## Sheets that contain sulfur: band gap and mean nearest-neighbour distance

The table lists band gap and mean nearest-neighbour distance for 8 sheets that contain sulfur, calculated with LAK in VASP 6.6.1.

```
crystal,band gap (eV),mean nearest-neighbour distance (Å)
InSbTe2S,0.5,2.90
HfSeS,1.5,2.60
Sc2TeSeS,1.6,2.68
SnSeS,1.7,2.65
PtSeS,1.8,2.44
PtS2,2.2,2.40
GaInSeS,2.2,2.52
AlGa2In3Se3S3,2.3,2.51
```

A larger mean nearest-neighbour distance generally goes with a smaller band gap here, though not in every case. Compare GaInSeS and PtSeS. GaInSeS has a larger mean nearest-neighbour distance (2.52 Å vs 2.44 Å), but its band gap is larger: 2.2 eV vs 1.8 eV.